Results for crystals of two elements: cohesive energies

The following table holds cohesive energies of 8 crystals of two elements, as computed with PBE in the unnamed plane-wave code. The mean atomic mass follows from the formula of each crystal and is no output of the calculations.

| crystal | mean atomic mass (u) | cohesive energy (eV/atom) |
|---|---|---|
| BN (R3m) | 12 | 7.02 |
| TiS2 (P-3m1) | 37 | 5.10 |
| TiS2 (Fd-3m) | 37 | 5.08 |
| TeO2 (P2_12_12_1) | 53 | 3.86 |
| Na2Te (antifluorite) | 58 | 2.47 |
| Ge3Si (I4/mmm) | 61 | 3.50 |
| MgTe (P6_3/mmc) | 76 | 2.79 |
| CdSe (Fm-3m) | 96 | 2.17 |

The table shows the cohesive energy mostly running against the mean atomic mass: higher mean atomic mass, lower cohesive energy. Compare Ge3Si with Na2Te: the mean atomic mass of Ge3Si is higher (61 u against 58 u), and still its cohesive energy is higher, at 3.50 eV/atom against 2.47 eV/atom. Among these crystals, 3 contain tellurium. Their cohesive energy averages 3.04 eV/atom, while the rest average 4.57 eV/atom. For the cohesive energy, BN leads the table with 7.02 eV/atom, and CdSe comes last with 2.17 eV/atom.